A table of net spin moment per atom and volume per atom for crystals that contain chromium

The 13 crystals that contain chromium in the table were treated with LDA in SIESTA 5.4.2, and their net spin moment per atom and volume per atom are given as calculated. The mean atomic mass is not a calculated result but follows directly from the chemical formula.

```
crystal                    mean atomic mass (u)  net moment per atom (μB)  volume per atom (Å³)
Cr2SiGeTe6 (R3)                            97.0                     0.600                 26.30
NbCrTe4 (P2/m)                            109.2                     0.365                 24.83
CrGeTe2 (Pnnm)                             95.0                     1.001                 24.13
Cr2SbTe2 (P6_3/mmc)                        96.2                     1.069                 22.50
NbCrSe4 (Cmmm)                             76.8                     0.430                 21.31
HfCrSb2 (P-3m1)                           118.5                     0.000                 21.16
CrSb2 (Pnnm)                               98.5                     0.667                 21.13
NbCrS4 (Cmmm)                              45.5                     0.331                 17.79
Sr2CrO4 (I4/mmm)                           41.6                     0.257                 12.25
CrPbO3 (cubic perovskite)                  61.4                     0.370                 10.96
ScCrO3 (R3c)                               29.0                     0.000                  9.95
TiCrO3 (R3c)                               29.6                     0.000                  9.39
Cr2O3 (R-3c)                               30.4                     0.000                  8.90
```

Crystals with a larger net spin moment per atom tend to have a larger volume per atom as well. CrSb2 is an exception: its net spin moment per atom is larger than that of NbCrTe4 (0.667 μB against 0.365 μB), yet its volume per atom is smaller (21.13 Å³ against 24.83 Å³).

A further exception is CrPbO3, which has a larger net spin moment per atom than HfCrSb2 (0.370 μB against 0.000 μB) but a smaller volume per atom (10.96 Å³ against 21.16 Å³). The 4 crystals that contain tellurium have a mean net spin moment per atom of 0.759 μB, the others one of 0.228 μB. With a net spin moment per atom of 0.365 μB, NbCrTe4 nearly matches CrPbO3 at 0.370 μB, yet the volume per atom differs markedly, 24.83 Å³ against 10.96 Å³.